For each of 10 films that contain chlorine, the table gives the band gap and electron affinity, computed with r2SCAN using the GPAW code. The crystal structures had already been relaxed with PBE before these calculations were made.

| crystal | crystal structure | film | band gap (eV) | electron affinity (eV) |
|---|---|---|---|---|
| LiCuCl2(11-20) | P3m1 | 7.8 Å | 2.8 | 2.678 |
| Cd2AsCl(11-20) | P3m1 | 4.5 Å | 2.1 | 3.628 |
| CuCl(10-10) | wurtzite | 16.6 Å | 1.2 | 4.118 |
| ScH2Cl(11-20) | P6/mmm | 7.1 Å | 1.5 | 4.120 |
| NaCl(110) | rock salt | 10.0 Å | 5.0 | 1.501 |
| Rb5H4Cl(001) | I4/mmm | 6.2 Å | 3.4 | 0.395 |
| CuAgCl2(11-20) | P3m1 | 7.9 Å | 1.6 | 3.940 |
| GaCuPCl(11-20) | R3m | 7.7 Å | 2.1 | 3.563 |
| Ge4Cl(0001) | – | 13 Å, H-capped, Cl at the surface | 0.3 | 5.794 |
| Li2ICl(11-20) | R-3m | 10.0 Å | 4.2 | 1.806 |

NaCl(110) has the largest band gap in the table, 5.0 eV, and Ge4Cl(0001) the smallest band gap, 0.3 eV. As a loose trend, the band gap is smaller in those crystals whose electron affinity is larger. The comparison of ScH2Cl(11-20) with CuCl(10-10) goes against the trend. With 4.120 eV to 4.118 eV, ScH2Cl(11-20) has the larger electron affinity, but with 1.5 eV to 1.2 eV, its band gap is the larger of the two.